Surface energy and mean nearest-neighbour distance of films that contain oxygen

The table lists 9 films that contain oxygen with their surface energy and mean nearest-neighbour distance. All values were calculated with PET-OMAD-S in UPET 0.3.1.

| crystal | crystal structure | film | surface energy (J/m²) | mean nearest-neighbour distance (Å) |
|---|---|---|---|---|
| BaSrO2(110) | P4/mmm | 10.9 Å | 0.38 | 2.5151 |
| CuBiTeO(100) | P4/nmm | 10.0 Å | 0.45 | 2.3669 |
| LaTaO4(110) | Cmc2_1 | 7.6 Å | 0.64 | 1.9915 |
| RuWO4(010) | Cmmm | 6.8 Å | 1.22 | 1.9431 |
| Ta2O5(010) | Cmmm | 19.7 Å | 0.76 | 1.9309 |
| LiTaO3(11-20) | R3c | 10.4 Å | 1.33 | 1.8948 |
| Co3Pd2PtO6(100) | C2/m | 4.9 Å | 1.87 | 1.8817 |
| AlCuO2(10-10) | P6_3/mmc | 9.9 Å | 1.03 | 1.8488 |
| GeO2(101) | rutile | 7.3 Å | 1.63 | 1.7928 |

Crystals with a larger mean nearest-neighbour distance mostly have a lower surface energy. There are exceptions. AlCuO2(10-10) and LiTaO3(11-20) are a counterexample. With 1.8948 Å against 1.8488 Å, LiTaO3(11-20) has the larger mean nearest-neighbour distance. But its surface energy is higher: 1.33 J/m², against 1.03 J/m² for AlCuO2(10-10). Co3Pd2PtO6(100) has the highest surface energy in the table, 1.87 J/m². BaSrO2(110) has the lowest, 0.38 J/m².